Values of change in volume per atom, density of states near the Fermi level and distance to the site's neighbours for molybdenum-doped crystals that contain carbon

The following table covers 13 molybdenum-doped crystals that contain carbon. It shows their calculated change in volume per atom, density of states near the Fermi level and distance to the site's neighbours, obtained with PBEsol in the unnamed plane-wave code.

| crystal | crystal structure | defect | change in volume (%) | DOS within 0.4 eV of the Fermi level (states/eV per atom) | mean distance to neighbours (Å) |
|---|---|---|---|---|---|
| TiCrC2 | R-3m | Mo-doped, cell of 28 atoms | 1.89 | 0.511 | 2.10 |
| Cr23C6 | Fm-3m | Mo-doped, cell of 29 atoms | 1.74 | 0.830 | 2.15 |
| W2C | P-31m | Mo-doped, cell of 27 atoms | -0.03 | 0.550 | 2.10 |
| Nb2W2CN3 | Pm | Mo-doped, cell of 24 atoms | -0.08 | 0.224 | 2.20 |
| Hf3TaC4 | P4/mmm | Mo-doped, cell of 32 atoms | -0.43 | 0.241 | 2.26 |
| Ta2VC3 | Immm | Mo-doped, cell of 30 atoms | -0.45 | 0.432 | 2.19 |
| HfTaNbC3 | I4mm | Mo-doped, cell of 30 atoms | -0.48 | 0.316 | 2.25 |
| TaNb3C4 | Pmm2 | Mo-doped, cell of 32 atoms | -0.50 | 0.234 | 2.23 |
| Zr3NbC2N2 | R-3m | Mo-doped, cell of 32 atoms | -0.57 | 0.310 | 2.23 |
| Zr2NbC2N | P-3m1 | Mo-doped, cell of 24 atoms | -0.73 | 0.271 | 2.24 |
| Zr3HfC4 | Cmmm | Mo-doped, −2.4% biaxial strain in the (110) plane, cell of 32 atoms | -0.78 | 0.222 | 2.24 |
| Zr5C3N2 | R-3m | Mo-doped, cell of 30 atoms | -1.36 | 0.261 | 2.27 |
| ZrHf2CN2 | I4/mmm | Mo-doped, cell of 30 atoms | -1.43 | 0.256 | 2.26 |

For the distance to the site's neighbours, a mean of 2.25 Å holds for the 5 crystals that contain zirconium, and a mean of 2.19 Å for the others. Sorting the rows by distance to the site's neighbours reveals a pattern. Crystals whose distance to the site's neighbours is larger tend to have a change in volume per atom that is smaller, though not in every case. The tendency does not hold everywhere. Take Mo-doped Hf3TaC4 and Mo-doped Zr3NbC2N2. The distance to the site's neighbours of Mo-doped Hf3TaC4 is 2.26 Å and that of Mo-doped Zr3NbC2N2 is 2.23 Å, so Mo-doped Hf3TaC4 has the larger distance to the site's neighbours. Even so, the change in volume per atom of Mo-doped Hf3TaC4 is larger than that of Mo-doped Zr3NbC2N2, -0.43 % compared with -0.57 %.